# Computed mean nearest-neighbour distance, formation energy and band gap for crystals that contain mercury

Using HSE06 in the unnamed plane-wave code, we calculated the mean nearest-neighbour distance, formation energy and band gap of 17 crystals that contain mercury, and the results are collected in the table below. The mean atomic mass in the table is not a calculated result, but follows directly from each formula.

\begin{tabular}{lrrrrr}
\hline
crystal & structure & mean nearest-neighbour distance (Å) & mean atomic mass (u) & formation energy (eV/atom) & band gap (eV) \\
\hline
Cu2HgGeS4 & I-42m & 2.3028 & 66 & -0.412 & 1.178 \\
Li2HgSiSe4 & Aem2 & 2.3829 & 70 & -0.832 & 2.679 \\
Zn2HgS3 & I2\_12\_12\_1 & 2.4199 & 71 & -0.546 & 1.185 \\
Al4HgAs4Se & R3m & 2.4593 & 69 & -0.570 & 1.908 \\
Cu2HgSnSe4 & I-42m & 2.4895 & 95 & -0.393 & 0.372 \\
CuAgHgSnSe4 & I-4 & 2.5135 & 101 & -0.363 & 0.347 \\
Mg2Zn2HgSe5 & I-4m2 & 2.5292 & 77 & -0.965 & 1.856 \\
AlGaCu10Hg4 & Cmmm & 2.5945 & 96 & -0.030 & 0.000 \\
Hg3PbS4 & P-43m & 2.6110 & 117 & -0.252 & 1.188 \\
MgCd2HgSe4 & I-42m & 2.6122 & 96 & -0.812 & 1.554 \\
HgCdSe2 & Cm & 2.6640 & 118 & -0.539 & 0.641 \\
Cu2HgPbTe4 & I-42m & 2.6682 & 131 & -0.214 & 0.000 \\
Al2HgTe4 & P-42m & 2.6726 & 109 & -0.501 & 1.533 \\
Hg3PbSe4 & P-43m & 2.7246 & 141 & -0.306 & 0.777 \\
Cd4HgTe4Se & R3m & 2.7844 & 124 & -0.558 & 0.770 \\
Mg4Cd5HgTe10 & C222 & 2.8154 & 107 & -0.742 & 1.910 \\
Hg3PbTe4 & P-43m & 2.8993 & 165 & -0.233 & 0.405 \\
\hline
\end{tabular}

As a loose trend, the formation energy is lower in those crystals whose band gap is larger. The comparison of Hg3PbS4 with HgCdSe2 goes against the trend. With 1.188 eV to 0.641 eV, Hg3PbS4 has the larger band gap, but with −0.252 eV/atom to −0.539 eV/atom, its formation energy is the higher of the two. Another pair that goes against the trend is Al2HgTe4 and Cd4HgTe4Se. Although Al2HgTe4 has a larger band gap (1.533 eV, against 0.770 eV for Cd4HgTe4Se), its formation energy is higher: −0.501 eV/atom as opposed to −0.558 eV/atom. AlGaCu10Hg4 has the highest formation energy in the table, −0.030 eV/atom, and Mg2Zn2HgSe5 the lowest formation energy, −0.965 eV/atom. The series Hg3PbS4 −0.252 eV/atom, Hg3PbSe4 −0.306 eV/atom, Hg3PbTe4 −0.233 eV/atom, in which only one element moves down its group, shows no steady trend in the formation energy.